Here we look at 9 sheets that contain tantalum. For each one the table gives mean nearest-neighbour distance, layer spacing and work function, calculated with PBE+D3(BJ) using VASP.

\begin{tabular}{lrrrr}
\hline
crystal & form & mean nearest-neighbour distance (Å) & layer spacing (Å) & work function (eV) \\
\hline
TaNbO4 & 2 layers & 2.03 & 4.931 & 6.88 \\
TaWSeS3 & 2 layers & 2.45 & 6.224 & 5.78 \\
TaMoSe4 & 2 layers & 2.55 & 6.312 & 5.43 \\
TaSe2 & turned 180°, Se over Se & 2.60 & 6.837 & 5.39 \\
Ta2ZnS4 & 2 layers & 2.47 & 12.051 & 5.28 \\
TaS2 & parallel, S over a deeper S & 2.47 & 5.810 & 5.09 \\
Ta2SiS2 & parallel, S over Ta & 2.50 & 8.738 & 5.06 \\
TaTe2 & 4 layers & 2.79 & 6.652 & 5.00 \\
HfTaSe4 & 4 layers & 2.61 & 6.098 & 4.83 \\
\hline
\end{tabular}

The mean nearest-neighbour distance is largest for TaTe2 (2.79 Å) and smallest for TaNbO4 (2.03 Å). For most crystals here, the mean nearest-neighbour distance and the work function change in opposite directions. A larger mean nearest-neighbour distance usually comes with a smaller work function. The tendency does not hold everywhere. Take TaMoSe4 and TaS2. The mean nearest-neighbour distance of TaMoSe4 is 2.55 Å and that of TaS2 is 2.47 Å, so TaMoSe4 has the larger mean nearest-neighbour distance. Even so, the work function of TaMoSe4 is larger than that of TaS2, 5.43 eV compared with 5.09 eV.